## Table of effective electron mass and lattice parameter b for crystals of space group Pmn2_1 that contain oxygen

The table lists the effective electron mass and lattice parameter b of 7 crystals of space group Pmn2_1 that contain oxygen, calculated with PBE in SIESTA.

```
crystal,electron mass (mₑ),b (Å)
ZrMoO5,1.08,3.975
InHO2,0.21,4.620
HfMoO5,1.09,3.969
MgZnO2,0.26,5.705
WSnO5,0.72,3.891
AlGaO3,0.38,4.515
AlHO2,0.39,4.220
```

In most cases, a crystal with a larger lattice parameter b has a smaller effective electron mass. Compare ZrMoO5 with WSnO5. The lattice parameter b of ZrMoO5 is larger (3.975 Å against 3.891 Å), while its effective electron mass is larger (1.08 mₑ against 0.72 mₑ). The effective electron mass ranges from 0.21 mₑ for InHO2 to 1.09 mₑ for HfMoO5.